### Table: bulk modulus and band gap of crystals that contain sulfur

For 14 crystals that contain sulfur, the bulk modulus and band gap were calculated with PBE+D3(BJ) using CP2K 2026.2. The results are tabulated below.

| crystal | structure | bulk modulus (GPa) | band gap (eV) |
|---|---|---|---|
| LuS | rock salt | 113 | 0.000 |
| CdS | NiAs type | 76 | 0.563 |
| In2CS | P3m1 | 71 | 0.000 |
| Zn2SeS | R3m | 69 | 1.419 |
| ZnHgS2 | P6_3mc | 64 | 0.386 |
| Cd6SeS5 | P-4m2 | 58 | 0.929 |
| Hg6SeS5 | P-4m2 | 55 | 0.000 |
| Cd2SeS | R3m | 54 | 0.668 |
| Cd3HgSe2S2 | Pmm2 | 54 | 0.306 |
| CdHgTeS | P-4m2 | 48 | 0.000 |
| Cd6Te4SeS | P3 | 45 | 0.385 |
| GeSeS | P3m1 | 40 | 0.000 |
| GeSnS4 | I4_1/a | 33 | 0.838 |
| In6TeSe3S2 | Cm | 27 | 0.442 |

In this table, knowing the band gap of a crystal said little about its bulk modulus.